For 11 films that contain antimony, the ionisation energy and mean nearest-neighbour distance were computed with PBE using VASP, and the results are collected in the following table.

```
crystal             crystal structure    film  ionisation energy (eV)  mean nearest-neighbour distance (Å)
KSb(010)                       P2_1/c  10.6 Å                   3.138                               3.1989
AlGaIn2Sb4(11-20)                 R3m  11.4 Å                   4.604                               2.7459
AlSb(11-20)                  wurtzite   8.8 Å                   5.046                               2.6694
GaAlSb2(11-20)                   P3m1   8.8 Å                   4.898                               2.6683
MgSiSb2(010)                   Pna2_1  13.5 Å                   4.864                               2.6393
Al3SbAs2(010)                    Imm2  18.8 Å                   4.832                               2.5104
Al2Ga2SbAs3(11-20)                R3m  10.4 Å                   4.906                               2.4993
Al4SbAsP2(11-20)                  R3m  10.1 Å                   4.980                               2.4251
Al5Sb2P3(11-20)                   R3m   8.2 Å                   5.118                               2.4205
Li3Zn2SbO6(010)                  C2/m  13.7 Å                   5.616                               2.0350
FeSbO4(110)                    I4_1md   7.1 Å                   6.151                               1.9154
```

When the crystals are compared in pairs, the one with the larger mean nearest-neighbour distance usually has the lower ionisation energy. Compare AlSb(11-20) and Al3SbAs2(010): the mean nearest-neighbour distance is larger for AlSb(11-20) (2.6694 Å against 2.5104 Å), whereas the ionisation energy of AlSb(11-20) is higher (5.046 eV against 4.832 eV). This does not follow the tendency. Of the crystals listed, KSb(010) has the largest mean nearest-neighbour distance, 3.1989 Å, and FeSbO4(110) has the smallest mean nearest-neighbour distance, 1.9154 Å.